# Calculated ionisation energy, band gap and electron affinity of films that contain oxygen

The table below lists the ionisation energy, band gap and electron affinity of 8 films that contain oxygen, all of which were calculated with SCAN+rVV10 in VASP 6.6.1. As a preliminary step, the crystal structures had been relaxed with HSE06, and these structures were then used unchanged.

| crystal | crystal structure | film | ionisation energy (eV) | band gap (eV) | electron affinity (eV) |
|---|---|---|---|---|---|
| Ca2PtO4(100) | Pbam | 5.7 Å | 4.149 | 0.45 | 3.703 |
| LaBiO4(001) | C2/c | 10.3 Å | 5.990 | 1.22 | 4.773 |
| Sr2ScBiO6(11-20) | R-3 | 11.6 Å | 6.227 | 1.78 | 4.451 |
| ZnGeO3(001) | Pnma | 10.0 Å | 7.345 | 1.89 | 5.457 |
| CaSnO3(11-20) | R-3 | 11.0 Å | 6.558 | 2.85 | 3.711 |
| Bi2SeO6(110) | Ccce | 8.0 Å | 6.973 | 3.00 | 3.976 |
| TaGaO4(001) | P2/c | 5.0 Å | 7.367 | 3.36 | 4.008 |
| GeO2(101) | P4_12_12 | 4.1 Å | 8.701 | 4.14 | 4.561 |

Of all the crystals listed, GeO2(101) shows the highest ionisation energy (8.701 eV) and Ca2PtO4(100) the lowest (4.149 eV). As a rule, though not without exceptions, the crystals with a larger band gap are also those with a higher ionisation energy. One pair that departs from this trend is CaSnO3(11-20) and ZnGeO3(001). Although the band gap of CaSnO3(11-20) is larger (2.85 eV compared with 1.89 eV), its ionisation energy of 6.558 eV is lower than the 7.345 eV found for ZnGeO3(001).